Point defects in crystals that contain nitrogen and their calculated maximum gap near the Fermi level, distance to the site's neighbours and change in volume per atom

Quantum ESPRESSO 7.5 calculations at the PBE level were carried out for 9 point defects in crystals that contain nitrogen, and the resulting maximum gap near the Fermi level, distance to the site's neighbours and change in volume per atom are tabulated below.

```
crystal,crystal structure,defect,max. gap near the Fermi level (eV),mean distance to neighbours (Å),change in volume (%)
SiGe5N8,Pm,"Ga-doped, cell of 28 atoms",2.302,1.889,0.962
ScAlGa2N4,P3m1,"Sn-doped, cell of 32 atoms",1.835,2.121,3.130
Si3N4,I-43d,6.25% O,3.634,1.835,0.929
Ge3N4,I-43d,"Si-doped, cell of 28 atoms",1.079,2.159,7.196
YSc2N3,Immm,"O-doped, cell of 30 atoms",0.214,2.366,-0.410
Al5GaN6,Cm,16.7% O,2.434,1.994,2.640
SiGeN2O,Cm,"S-doped, cell of 30 atoms",2.353,2.278,2.526
AlGa2In3N6,Cm,"S-doped, cell of 36 atoms",0.488,2.372,3.735
ScInN2,R-3m,"Zr-doped, cell of 32 atoms",1.120,2.268,-0.210
```

Among the crystals listed, S-doped AlGa2In3N6 has the largest distance to the site's neighbours, at 2.372 Å, and Si3N4 with 6.25% O the smallest, at 1.835 Å. Crystals with a larger distance to the site's neighbours tend to have a smaller maximum gap near the Fermi level. This tendency is not followed by S-doped SiGeN2O and Sn-doped ScAlGa2N4. Although S-doped SiGeN2O has the larger distance to the site's neighbours (2.278 Å against 2.121 Å), its maximum gap near the Fermi level is larger (2.353 eV against 1.835 eV).